# Table of band gap and mean nearest-neighbour distance for crystals of space group R-3m

Calculations with PBEsol in VASP gave the band gap and mean nearest-neighbour distance of 8 crystals of space group R-3m. The table shows the results. The mean atomic mass is not a calculated result. It follows from the formula.

```
crystal    band gap (eV)  mean nearest-neighbour distance (Å)  mean atomic mass (u)
Hf2CN               0.00                                2.271                    96
VOF                 0.78                                2.060                    29
HfTi                0.00                                2.988                   113
AlIn3N4             0.81                                2.233                    53
CaPbTe2             1.40                                3.180                   126
Li3Ce2Ag            0.00                                2.869                    68
CsBiF4              4.60                                2.421                    70
Ni4RuSi10           0.00                                2.335                    41
```

There is no clear trend between the mean atomic mass and the band gap among these crystals.